## Work function and density of states near the Fermi level for films that contain copper

Here are work function and density of states near the Fermi level for 13 films that contain copper. The calculations used LDA and were carried out in VASP.

| crystal | crystal structure | film | work function (eV) | DOS within 0.2 eV of the Fermi level (states/eV per atom) |
|---|---|---|---|---|
| CrCuSe2(11-20) | R3m | 5.5 Å | 5.052 | 0.509 |
| InNiCu(11-20) | P3m1 | 8.4 Å | 4.743 | 0.535 |
| CuPd(10-10) | – | 9 Å, Cu at the surface | 5.076 | 0.793 |
| Ni3CuPt2(001) | P2/m | 12.5 Å | 5.787 | 1.772 |
| NiCu(001) | C2/m | 8.4 Å | 5.012 | 1.222 |
| CuPt(110) | P4mm | 5.8 Å | 5.638 | 0.923 |
| Ti2CoCu(010) | P2_1/m | 9.0 Å | 3.982 | 0.996 |
| CuPtSn2(10-10) | P-3m1 | 3.5 Å | 4.572 | 0.437 |
| CuSe2(001) | Pa-3 | 9.0 Å | 5.273 | 0.645 |
| Ca2CuCl2O2(100) | I4/mmm | 7.6 Å | 5.257 | 0.321 |
| CuS2(001) | Pa-3 | 11.5 Å | 5.354 | 0.431 |
| Cu3Pt3Sn4Pb2(10-10) | – | 11 Å, Pb at the surface | 4.237 | 0.465 |
| TiCu(110) | P4/mmm | 5.6 Å | 4.197 | 1.414 |

The work function ranges from 3.982 eV for Ti2CoCu(010) to 5.787 eV for Ni3CuPt2(001). Sorting by density of states near the Fermi level gives no clear order in work function.